For 13 crystals of space group I4mm, the effective electron mass and band gap were calculated with PBE in CP2K 2026.2 and are given in the table. All structures had been relaxed with PBEsol before the values were calculated.

```
crystal      electron mass (mₑ)  band gap (eV)
Ca4SbAsO                   0.23           1.15
MgSnPbS3                   0.28           0.46
LaScZnO4                   0.64           0.44
LaMgScO4                   0.61           2.74
ZrSnPb2O6                  0.31           2.30
Cs2GePbIBr5                0.16           0.82
ZrTiGe2O6                  0.43           1.58
HfSnPb3O7                  0.47           2.03
Ba2SrSc2S6                 0.96           1.10
Zr3HfPb4O12                0.31           2.17
LaScCdO4                   0.66           0.84
BaSr2Sc2S6                 1.04           1.14
Ba4I2BrClF4                0.50           4.40
```

BaSr2Sc2S6 has the largest effective electron mass of the table, 1.04 mₑ, and Cs2GePbIBr5 the smallest, 0.16 mₑ. For these crystals, the band gap shows no clear dependence on the effective electron mass. The 5 crystals that contain scandium have a mean effective electron mass of 0.78 mₑ, the others one of 0.34 mₑ.